## Surface energy and mean nearest-neighbour distance of films with (110) faces

This table covers 14 films with (110) faces. The columns give surface energy and mean nearest-neighbour distance, calculated with PET-MAD-S 1.6 in UPET.

| crystal | crystal structure | film | surface energy (J/m²) | mean nearest-neighbour distance (Å) |
|---|---|---|---|---|
| TiPtSi(110) | half-Heusler | 8.3 Å | 2.23 | 2.474 |
| Al2Ru(110) | I4/mmm | 4.4 Å | 1.94 | 2.562 |
| AlBAs2(110) | C2/m | 10.5 Å | 0.97 | 2.072 |
| BaTe(110) | rock salt | 12.5 Å | 0.59 | 3.435 |
| Sn(110) | I4_1/amd | 6.3 Å | 0.57 | 2.995 |
| SrC2(110) | I4/mmm | 5.8 Å | 0.39 | 1.762 |
| CuSe2(110) | Pnnm | 7.9 Å | 0.56 | 2.388 |
| Ru(110) | fcc | 8.0 Å | 2.96 | 2.556 |
| Al2O3(110) | C2/m | 8.5 Å | 2.15 | 1.755 |
| Al2CuIr(110) | P4/mmm | 6.3 Å | 1.71 | 2.542 |
| TiNbC2(110) | P4/mmm | 4.4 Å | 1.95 | 2.127 |
| TiO2(110) | rutile | 9.7 Å | 0.99 | 1.885 |
| Ta3NbC4(110) | P4/mmm | 9.0 Å | 1.45 | 2.135 |
| GaSb(110) | zinc blende | 8.8 Å | 0.57 | 2.642 |

Ru(110) has the highest surface energy in the table, 2.96 J/m². The lowest surface energy belongs to SrC2(110), with 0.39 J/m². Here the surface energy says little about the mean nearest-neighbour distance. No clear trend is seen.